The table holds maximum zone-centre phonon frequency without LO shift and bulk modulus for 18 crystals that contain gallium. The values come from GFN1-xTB calculations run in tblite.

| crystal | structure | max. phonon at Γ, no LO shift (cm⁻¹) | bulk modulus (GPa) |
|---|---|---|---|
| GaB4P2N3 | R3m | 1032.9 | 190.7 |
| ScGa3O6 | R3 | 591.0 | 127.0 |
| Al3GaInP5 | R3m | 405.6 | 70.0 |
| Al5GaAs2P4 | Cm | 405.3 | 68.1 |
| Al2GaIn2P5 | C2 | 400.4 | 70.8 |
| Al2GaIn3P6 | P3m1 | 389.6 | 69.1 |
| Al7GaP8 | Pm | 385.2 | 66.2 |
| Ga3In3AsP5 | P3m1 | 360.5 | 67.3 |
| AlGa2As2P | I-4m2 | 352.2 | 62.4 |
| AlGa7Sb2As6 | Pm | 347.0 | 57.4 |
| Ga3AlAs4 | P3m1 | 329.1 | 54.5 |
| Ga3SbAs2P2 | Cm | 327.7 | 61.6 |
| Ga4SbAs2P | Pmm2 | 301.0 | 59.5 |
| Ga4SbAs2P | I-42m | 300.7 | 59.6 |
| Ga5SbAs3P | Cm | 299.0 | 58.5 |
| Ga4SbAs2P | Amm2 | 283.7 | 58.9 |
| Ga4InAs5 | Imm2 | 243.5 | 59.1 |
| GaAs | zinc blende | 213.1 | 55.8 |

Bulk modulus and maximum zone-centre phonon frequency without LO shift tend to rise together in this table. Compare Ga4InAs5 with Ga3AlAs4: bulk modulus 59.1 GPa against 54.5 GPa, maximum zone-centre phonon frequency without LO shift 243.5 cm⁻¹ against 329.1 cm⁻¹. The bulk modulus of Ga4InAs5 is higher, yet its maximum zone-centre phonon frequency without LO shift is lower.